The band gap, density of states near the Fermi level, volume per atom and shear modulus of crystals that contain oxygen

This table covers 8 crystals that contain oxygen. For each, the band gap, density of states near the Fermi level, volume per atom and shear modulus were computed with r2SCAN. VASP 6.6.1 was used.

| crystal | structure | band gap (eV) | DOS within 0.2 eV of the Fermi level (states/eV per atom) | volume per atom (Å³) | shear modulus (GPa) |
|---|---|---|---|---|---|
| CuO | wurtzite | 0.0 | 1.10 | 11.13 | 21 |
| CaMoO3 | cubic perovskite | 0.0 | 0.35 | 12.17 | 71 |
| Sc3GaO | Pm-3m | 0.0 | 0.60 | 16.43 | 72 |
| BaCrO3 | cubic perovskite | 0.0 | 0.70 | 12.05 | 82 |
| BaRuO3 | cubic perovskite | 0.0 | 0.26 | 13.05 | 95 |
| IrO2 | rutile | 0.0 | 0.49 | 10.76 | 105 |
| CoPtO2 | R-3m | 0.0 | 0.13 | 10.27 | 116 |
| TaO | Pm-3m | 0.0 | 0.26 | 12.47 | 177 |

Crystals with a higher density of states near the Fermi level mostly have a lower shear modulus. This is a tendency, not a strict rule. BaCrO3 is an exception. Its density of states near the Fermi level is higher than that of CaMoO3 (0.70 states/eV per atom against 0.35 states/eV per atom). Yet its shear modulus, 82 GPa, is higher than that of CaMoO3, 71 GPa. The shear modulus ranges from 21 GPa for CuO to 177 GPa for TaO.